### Computed lattice parameter a, formation energy and density of crystals of space group Pn-3m

For 15 crystals of space group Pn-3m, the table gives the lattice parameter a, formation energy and density as calculated with PET-OMat-S. The calculations were run in UPET. The mean atomic mass column does not come from the calculations but from the chemical formula.

<table>
<tr><th>crystal</th><th>mean atomic mass (u)</th><th>a (Å)</th><th>formation energy (eV/atom)</th><th>density (g/cm³)</th></tr>
<tr><td>Hg3Sb2</td><td>169</td><td>6.8816</td><td>0.1977</td><td>8.614</td></tr>
<tr><td>Hg3As2</td><td>150</td><td>6.5700</td><td>0.2860</td><td>8.802</td></tr>
<tr><td>CuAg2Au3Sn2</td><td>138</td><td>6.7340</td><td>−0.0218</td><td>12.046</td></tr>
<tr><td>Sn3Sb2</td><td>120</td><td>7.1315</td><td>0.1874</td><td>5.491</td></tr>
<tr><td>Cd3As2</td><td>97</td><td>6.4796</td><td>0.0646</td><td>5.946</td></tr>
<tr><td>Zn3Sb2</td><td>88</td><td>6.4098</td><td>0.1098</td><td>5.545</td></tr>
<tr><td>Cu3Sb2</td><td>87</td><td>5.9569</td><td>0.2393</td><td>6.821</td></tr>
<tr><td>Cd3P2</td><td>80</td><td>6.2761</td><td>0.1236</td><td>5.363</td></tr>
<tr><td>Mg3Sb2</td><td>63</td><td>6.6796</td><td>−0.2398</td><td>3.526</td></tr>
<tr><td>Co2SiGe3</td><td>61</td><td>5.5896</td><td>−0.1900</td><td>6.919</td></tr>
<tr><td>Mg3CdGe2</td><td>55</td><td>6.4691</td><td>−0.1772</td><td>4.056</td></tr>
<tr><td>Zn3P2</td><td>52</td><td>5.7181</td><td>−0.0171</td><td>4.585</td></tr>
<tr><td>Co2Si3Ge</td><td>46</td><td>5.4487</td><td>−0.3396</td><td>5.641</td></tr>
<tr><td>Mg3As2</td><td>45</td><td>6.2205</td><td>−0.4532</td><td>3.074</td></tr>
<tr><td>Mg3P2</td><td>27</td><td>6.0185</td><td>−0.4931</td><td>2.054</td></tr>
</table>

Of all the crystals here, Hg3As2 has the highest formation energy (0.2860 eV/atom), while Mg3P2 has the lowest (−0.4931 eV/atom). Crystals with a higher mean atomic mass mostly have a higher formation energy as well. This does not hold for CuAg2Au3Sn2 and Cu3Sb2. Although CuAg2Au3Sn2 has a higher mean atomic mass, 138 u against 87 u, its formation energy of −0.0218 eV/atom is lower than the 0.2393 eV/atom of Cu3Sb2. The formation energy rises steadily along the series Mg3P2 −0.4931 eV/atom, Mg3As2 −0.4532 eV/atom, Mg3Sb2 −0.2398 eV/atom, in which one element descends its group of the periodic table.